The table below lists the work function and density of states near the Fermi level of 10 films that contain platinum, calculated with AM05 in SIESTA. The crystal structures were relaxed beforehand with PBEsol.

| crystal | crystal structure | film | work function (eV) | DOS within 0.2 eV of the Fermi level (states/eV per atom) |
|---|---|---|---|---|
| CoPt(001) | Pmma | 9.1 Å | 5.30 | 1.31 |
| Ni2PtSi3(010) | – | 10 Å, Pt at the surface | 4.92 | 0.29 |
| FePt(110) | P4/mmm | 9.5 Å | 4.72 | 0.89 |
| Pt2SiGe(001) | – | 7 Å, Ge at the surface | 4.70 | 0.36 |
| NiPt(11-20) | WC type | 6.7 Å | 4.58 | 1.71 |
| NiPtSi2(010) | Pmc2_1 | 5.8 Å | 4.53 | 0.63 |
| Pt4Si2GeSn(001) | – | 7 Å, Sn at the surface | 4.50 | 0.36 |
| Al2CuPt(001) | P2_1 | 14.5 Å | 4.37 | 0.29 |
| Pt4Si2GePb(001) | – | 7 Å, Pb at the surface | 4.18 | 0.38 |
| BaPtSi3(100) | I4mm | 6.6 Å | 3.34 | 0.50 |

At 5.30 eV, CoPt(001) has the largest work function in the table, and BaPtSi3(100), at 3.34 eV, has the smallest. No clear relation between the work function and the density of states near the Fermi level is apparent in this table.